## Summary of electron affinity, ionisation energy and minimum direct gap for films that contain selenium

Listed here are 7 films that contain selenium with their electron affinity, ionisation energy and minimum direct gap, all calculated at the r2SCAN level using VASP. All structures were relaxed with PBE before these calculations.

```
crystal,crystal structure,film,electron affinity (eV),ionisation energy (eV),minimum direct gap (eV)
BiSeI(010),Pnma,8.4 Å,3.79,6.00,2.255
Cd3Se2S(100),Imm2,6.5 Å,4.07,5.99,1.924
BiSbSe3(100),Pnma,11.6 Å,4.33,5.53,1.334
BaSeS(010),Cc,4.9 Å,3.48,5.50,2.050
Ge3TeSeS(010),Cm,10.0 Å,4.28,5.14,0.856
GeSnSe2(11-20),R3m,8.2 Å,3.95,5.01,1.134
Nb2Se3(010),P2_1/m,5.2 Å,4.45,4.86,0.410
```

The minimum direct gap generally follows the ionisation energy: where one is higher, the other is usually larger. One exception is Cd3Se2S(100), whose ionisation energy of 5.99 eV is higher than the 5.50 eV of BaSeS(010), whilst its minimum direct gap, 1.924 eV, is smaller than 2.050 eV. BiSeI(010) has the largest minimum direct gap in the table (2.255 eV), and Nb2Se3(010) the smallest minimum direct gap (0.410 eV).